# Calculated substitution energy, change in volume per atom and distance to the site's neighbours of point defects in crystals that contain cobalt

The substitution energy, change in volume per atom and distance to the site's neighbours in this table belong to 13 point defects in crystals that contain cobalt and result from calculations with MACE-MPA-0 in MACE 0.3.16.

<table>
<tr><th>crystal</th><th>crystal structure</th><th>defect</th><th>substitution energy (eV)</th><th>change in volume (%)</th><th>mean distance to neighbours (Å)</th></tr>
<tr><td>TaNbCo6</td><td>P4/mmm</td><td>W-doped, cell of 32 atoms</td><td>0.66</td><td>-0.42</td><td>2.55</td></tr>
<tr><td>HfCo2</td><td>cubic Laves</td><td>Ni-doped, cell of 24 atoms</td><td>-0.26</td><td>0.05</td><td>2.46</td></tr>
<tr><td>Al8CoCuRu2</td><td>P4/mmm</td><td>Pd-doped, cell of 48 atoms</td><td>0.52</td><td>0.16</td><td>2.56</td></tr>
<tr><td>Co3IrSi4</td><td>R3</td><td>Ga-doped, cell of 32 atoms</td><td>0.52</td><td>0.72</td><td>2.63</td></tr>
<tr><td>CoNi3Si4</td><td>R3</td><td>Ga-doped, cell of 32 atoms</td><td>0.10</td><td>0.83</td><td>2.59</td></tr>
<tr><td>FeCoNi2B4</td><td>Pm</td><td>Al-doped, cell of 32 atoms</td><td>0.85</td><td>1.25</td><td>2.24</td></tr>
<tr><td>Al3CoNi2</td><td>P-3m1</td><td>Ga-doped, cell of 36 atoms</td><td>1.61</td><td>1.58</td><td>2.62</td></tr>
<tr><td>CrCo2Si</td><td>Heusler</td><td>Nb-doped, cell of 32 atoms</td><td>-0.09</td><td>1.61</td><td>2.50</td></tr>
<tr><td>HfCo2Si2</td><td>I4/mmm</td><td>Ru-doped, cell of 25 atoms</td><td>0.25</td><td>1.69</td><td>2.31</td></tr>
<tr><td>Al10CoMo</td><td>R-3</td><td>Ga-doped, cell of 48 atoms</td><td>1.41</td><td>1.77</td><td>2.82</td></tr>
<tr><td>Co3W</td><td>P6_3/mmc</td><td>Zr-doped, cell of 24 atoms</td><td>-0.10</td><td>2.07</td><td>2.63</td></tr>
<tr><td>CoNiSi4</td><td>P4/mmm</td><td>Ru-doped, cell of 24 atoms</td><td>0.65</td><td>2.28</td><td>2.41</td></tr>
<tr><td>Fe2CoNiB4</td><td>Pm</td><td>Mo-doped, cell of 32 atoms</td><td>0.63</td><td>2.68</td><td>2.24</td></tr>
</table>

If you sort by change in volume per atom, the substitution energies come out with no clear pattern. We treat the defects as neutral and take the pure elements as the source and sink for added or removed atoms.